Band gaps of crystals that contain chlorine

I calculated band gaps for 10 crystals that contain chlorine with PW91, using GPAW. The results are collected in the table below. For the structures, I used those obtained earlier by relaxation with PBEsol. Unlike the other values, the mean atomic mass follows from the formula alone.

| crystal | structure | band gap (eV) | mean atomic mass (u) |
|---|---|---|---|
| NaMgHCl2 | P2/m | 4.3 | 23.8 |
| CsCdCl3 | R-3m | 3.1 | 70.3 |
| Y2CuAgCl8 | P-4 | 2.8 | 52.7 |
| BaBi2Cl8 | C2/m | 2.7 | 76.3 |
| Cs2SnCl6 | Fm-3m | 2.6 | 66.4 |
| CsMnCl3 | R3m | 1.7 | 58.8 |
| TlPbI2Cl | P4/mmm | 1.2 | 140.2 |
| K4NbBiCl12 | R-3m | 0.6 | 49.1 |
| InCuPCl | I2_12_12_1 | 0.4 | 61.2 |
| Na2PClO8 | P3 | 0.0 | 20.0 |

The largest band gap in the table belongs to NaMgHCl2 (4.3 eV), the smallest to Na2PClO8 (0.0 eV). Within this set, the mean atomic mass does not follow the band gap in any recognizable manner.

The results do not establish that all of these crystals can be made. Some of them are only known on paper.